Results for crystals that contain selenium: Young's modulus, mean nearest-neighbour distance, elastic constant C13 and elastic constant C11

Below, the Young's modulus, mean nearest-neighbour distance, elastic constant C13 and elastic constant C11 are listed for 13 crystals that contain selenium. These values were obtained from calculations with r2SCAN+D3(BJ) in the unnamed code.

```
crystal       structure  Young's modulus (GPa)  mean nearest-neighbour distance (Å)  C13 (GPa)  C11 (GPa)
ScSbTeSe2           R3m                     62                                 2.80      18.39      91.67
Mg4Hg2Te3Se3       P3m1                     36                                 2.65      31.74      63.22
CdSe           wurtzite                     40                                 2.64      39.61      73.79
WTeSe             P-6m2                     88                                 2.63      11.24     172.21
In4Se3S            P3m1                     39                                 2.61      11.67      71.91
TaSe2          P6_3/mmc                     68                                 2.59       6.76     169.05
WSe2           P6_3/mmc                     95                                 2.53      10.97     204.32
Ga2TeSe           P-6m2                     45                                 2.50       9.41      90.19
Ga2TeSe             R3m                     45                                 2.50       9.52      90.00
WMoSe2S2          P-6m2                     99                                 2.47      10.67     220.29
GaSe                R3m                     49                                 2.44       9.57     104.47
ScSiSe3           P-31m                     49                                 2.37       8.95     107.35
Se2C             rutile                      6                                 1.69       5.50       6.29
```

Where the elastic constant C13 is higher, the mean nearest-neighbour distance is mostly larger too. This does not hold for WMoSe2S2 and TaSe2. The elastic constant C13 of WMoSe2S2 is higher (10.67 GPa against 6.76 GPa), but its mean nearest-neighbour distance is smaller, at 2.47 Å against 2.59 Å. The elastic constant C13 is highest for CdSe (39.61 GPa) and lowest for Se2C (5.50 GPa).